## Calculated bulk modulus, longitudinal speed of sound, shear modulus and mean nearest-neighbour distance of crystals of two elements

Each row gives bulk modulus, longitudinal speed of sound, shear modulus and mean nearest-neighbour distance for one of 20 crystals of two elements. The values come from PET-OMAD-S calculations in UPET 0.3.1.

```
crystal,structure,bulk modulus (GPa),longitudinal speed of sound (km/s),shear modulus (GPa),mean nearest-neighbour distance (Å)
SiC,R-3m,195.70,11.4,154.1,1.74
Cr2B,I4/mcm,266.68,8.4,171.1,2.15
MnFe,P4/mmm,279.52,7.3,154.7,2.42
AlCo,P2_13,172.60,6.7,77.2,2.36
VRh8,I4/mmm,272.76,6.4,165.4,2.62
Rh3Ir,Cu3Au type,297.28,6.1,196.1,2.68
NbMo2,I4/mmm,223.73,5.8,79.2,2.73
CuS2,Pa-3,92.13,5.4,29.9,2.16
TaIr3,Cu3Au type,323.07,5.3,205.4,2.75
TaAs2,C2/m,134.60,4.9,84.3,2.60
Al4Pt,I4/mmm,100.69,4.9,41.3,2.74
Pt5Rh3,I4/mmm,267.57,4.7,105.8,2.73
ScPt2,cubic Laves,187.29,4.6,88.5,2.77
TaW2,I4/mmm,250.68,4.5,94.7,2.74
Nb3W,R-3m,177.61,4.5,37.0,2.79
Pt5S4,P2_1/c,164.60,4.4,59.0,2.34
PtGe,zinc blende,112.97,3.3,1.5,2.40
TeSe5,C2,29.07,3.2,23.3,2.48
RbO,Immm,27.76,3.1,8.0,2.15
SrLa,P4/mmm,18.25,2.5,7.6,3.74
```

In most cases, the crystal with the higher longitudinal speed of sound also has the higher shear modulus. The tendency does not hold for CuS2 and TaW2. Here CuS2 has the higher longitudinal speed of sound, 5.4 km/s against 4.5 km/s, but a lower shear modulus, 29.9 GPa against 94.7 GPa. The same happens for SiC and TaIr3. Of the two, SiC has the higher longitudinal speed of sound (11.4 km/s vs. 5.3 km/s). Its shear modulus is still lower (154.1 GPa vs. 205.4 GPa). CuS2 and TaIr3 have nearly the same longitudinal speed of sound, 5.4 km/s and 5.3 km/s. Their shear moduli differ clearly: 29.9 GPa against 205.4 GPa.